### A computational survey of electron affinity and mean nearest-neighbour distance in films that contain hafnium

This table lists 6 films that contain hafnium together with their electron affinity and mean nearest-neighbour distance, each computed with r2SCAN+D3(BJ) as implemented in the unnamed code.

| crystal | crystal structure | film | electron affinity (eV) | mean nearest-neighbour distance (Å) |
|---|---|---|---|---|
| KLaHf2O6(100) | I-42m | 5.7 Å | 1.3 | 2.10 |
| ZrHfO4(100) | Pmmn | 3.6 Å | 2.2 | 1.98 |
| HfO2(001) | P2_1/c | 10.5 Å | 2.8 | 1.99 |
| Sr2HfSnO6(100) | I4/m | 11.3 Å | 3.0 | 2.11 |
| Ba2HfSe4(100) | I4/mmm | 12.8 Å | 3.6 | 2.77 |
| Hf2InPt2Sb(110) | I-42d | 4.5 Å | 4.1 | 2.62 |

- A larger mean nearest-neighbour distance is, for the most part, accompanied by a larger electron affinity.
- Comparing KLaHf2O6(100) with ZrHfO4(100) illustrates a departure from the trend. With a mean nearest-neighbour distance of 2.10 Å against 1.98 Å, KLaHf2O6(100) might be expected to follow the pattern, yet its electron affinity of 1.3 eV is smaller than the 2.2 eV found for ZrHfO4(100).
- Despite an almost identical mean nearest-neighbour distance, at 2.10 Å for KLaHf2O6(100) and 2.11 Å for Sr2HfSnO6(100), the two crystals differ markedly in electron affinity: 1.3 eV against 3.0 eV.